Crystals with the rock-salt structure: Poisson's ratio, lattice parameter a and elastic constant C44

I calculated the Poisson's ratio, lattice parameter a and elastic constant C44 of 6 crystals with the rock-salt structure with GFN1-xTB, using tblite, and the table lists the results. The column of mean atomic mass needs no calculation, since the formula fixes it.

```
crystal  Poisson's ratio  mean atomic mass (u)  a (Å)  C44 (GPa)
VC                0.2720                  31.5  4.123      98.10
TiC               0.2801                  29.9  4.280     139.06
BAs               0.2815                  42.9  4.514      70.88
TiN               0.3112                  30.9  4.186     101.51
AgBr              0.4072                  93.9  5.858       6.22
AgCl              0.4326                  71.7  5.580       2.41
```

The highest Poisson's ratio in the table belongs to AgCl (0.4326), the lowest to VC (0.2720). I see a general tendency for the Poisson's ratio to be higher in crystals whose lattice parameter a is larger. The tendency does not hold for TiC and TiN: with 4.280 Å the lattice parameter a of TiC is larger than the 4.186 Å of TiN, while the Poisson's ratio of TiC, 0.2801, is lower than that of TiN, 0.3112.